Listed below are the mean nearest-neighbour distance and density of 14 crystals of three elements, as calculated with PBEsol in GPAW.

| crystal | structure | mean nearest-neighbour distance (Å) | density (g/cm³) |
|---|---|---|---|
| HfW3Si5 | Cm | 2.56 | 10.91 |
| Zr3Hf2Pb | P-6m2 | 3.10 | 10.24 |
| LaPd2Ge2 | I4/mmm | 2.67 | 8.69 |
| CdRhGe3 | I4mm | 2.58 | 7.91 |
| Fe3NiN | Pm-3m | 2.02 | 7.69 |
| ZnPb2S3 | Immm | 2.66 | 7.16 |
| LiFe6Si4 | R-3m | 2.38 | 5.94 |
| YNbO4 | P2/c | 1.96 | 5.70 |
| Al3CuAg | P3m1 | 2.51 | 5.22 |
| Si3SnO8 | Pmmm | 1.81 | 5.08 |
| Mg3Zn2O5 | Immm | 2.11 | 4.95 |
| CaGa2C2 | P2/m | 2.13 | 4.56 |
| SrHgCl3 | R3c | 2.87 | 4.32 |
| Rb2CdI4 | I4/mmm | 3.12 | 4.23 |

HfW3Si5 has the highest density of all entries (10.91 g/cm³), while Rb2CdI4 has the lowest (4.23 g/cm³). For these crystals, the density and the mean nearest-neighbour distance appear to be unrelated.